## Crystals of space group Fm-3m that contain fluorine: minimum direct gap, density and mean nearest-neighbour distance

For 10 crystals of space group Fm-3m that contain fluorine, we calculated the minimum direct gap, density and mean nearest-neighbour distance with PBE, running Quantum ESPRESSO. Here is what came out. The mean atomic mass is given by the formula of each crystal and is not an output of the calculations.

| crystal | mean atomic mass (u) | minimum direct gap (eV) | density (g/cm³) | mean nearest-neighbour distance (Å) |
|---|---|---|---|---|
| Cs2CdHgF6 | 69 | 1.683 | 5.9 | 2.474 |
| Cs2GaAgF6 | 56 | 2.674 | 5.1 | 2.253 |
| Cs2LiInF6 | 50 | 5.262 | 4.8 | 2.348 |
| Cs2NaInF6 | 52 | 5.311 | 4.6 | 2.369 |
| ScF3 | 25 | 3.742 | 4.4 | 2.316 |
| Cs2RbInF6 | 58 | 5.440 | 4.3 | 2.432 |
| RbKZn2F6 | 37 | 3.707 | 4.3 | 2.249 |
| Cs2KInF6 | 53 | 5.498 | 4.2 | 2.409 |
| Rb2NiF6 | 38 | 1.796 | 3.5 | 2.093 |
| Rb2TeF6 | 46 | 4.181 | 3.5 | 2.371 |

The mean nearest-neighbour distance is largest for Cs2CdHgF6 and smallest for Rb2NiF6, with values of 2.474 Å and 2.093 Å. Where the mean nearest-neighbour distance is larger, the mean atomic mass is usually higher too. Rb2TeF6 and Cs2GaAgF6 go against this. The mean nearest-neighbour distance of Rb2TeF6 is larger (2.371 Å versus 2.253 Å), but its mean atomic mass, 46 u, is lower than the 56 u of Cs2GaAgF6. Rb2NiF6 and ScF3 break the tendency too, since ScF3 reaches the larger mean nearest-neighbour distance (2.316 Å against 2.093 Å) but ends up with the lower mean atomic mass (25 u against 38 u). With a mean nearest-neighbour distance of 2.253 Å for Cs2GaAgF6 and 2.249 Å for RbKZn2F6, the two are close, yet the mean atomic mass is 56 u for Cs2GaAgF6 and 37 u for RbKZn2F6. As is usual for PBE, expect slightly larger volumes than measured and therefore slightly lower densities.